Defect formation energy, maximum shift of a host atom and outward shift of the neighbours computed for point defects in crystals that contain tantalum

For 7 point defects in crystals that contain tantalum, the defect formation energy, maximum shift of a host atom and outward shift of the neighbours were calculated with PET-MAD-S 1.6 in UPET and are given in the table.

| crystal | crystal structure | defect | defect formation energy (eV) | max. shift of a host atom (Å) | mean outward shift of neighbours (Å) |
|---|---|---|---|---|---|
| TaC | P6_3mc | Ta vacancy (site 2 of 2), cell of 31 atoms | 3.915 | 0.733 | 0.23 |
| Ta2Mo2CN3 | P3m1 | Mo vacancy (site 2 of 2), cell of 31 atoms | 0.403 | 0.181 | 0.05 |
| TaCoSb | half-Heusler | Sb vacancy, cell of 23 atoms | 0.718 | 0.278 | 0.03 |
| Ta3WN4 | P-6m2 | Ta-on-W antisite, cell of 32 atoms | −2.657 | 0.022 | 0.02 |
| TaNbAl6 | Cmmm | Nb-on-Ta antisite, cell of 32 atoms | −0.409 | 0.009 | 0.00 |
| TaAl6W | P4/mmm | W-on-Ta antisite, cell of 32 atoms | 0.585 | 0.016 | −0.01 |
| Ta5As4 | I4/m | Ta vacancy (13-fold site), cell of 26 atoms | 0.880 | 0.148 | −0.02 |

A defect formation energy of 3.915 eV is calculated for the Ta vacancy in TaC, the highest value in the table. The lowest, −2.657 eV, belongs to the Ta-on-W antisite in Ta3WN4. A tendency is seen for the maximum shift of a host atom to be larger in crystals whose defect formation energy is higher. This does not hold for the Nb-on-Ta antisite in TaNbAl6 and the Ta-on-W antisite in Ta3WN4. The defect formation energy of the Nb-on-Ta antisite in TaNbAl6 is higher, −0.409 eV against −2.657 eV, while its maximum shift of a host atom is smaller, 0.009 Å against 0.022 Å. Defect energies are given for neutral defects, with atoms exchanged with the pure elements.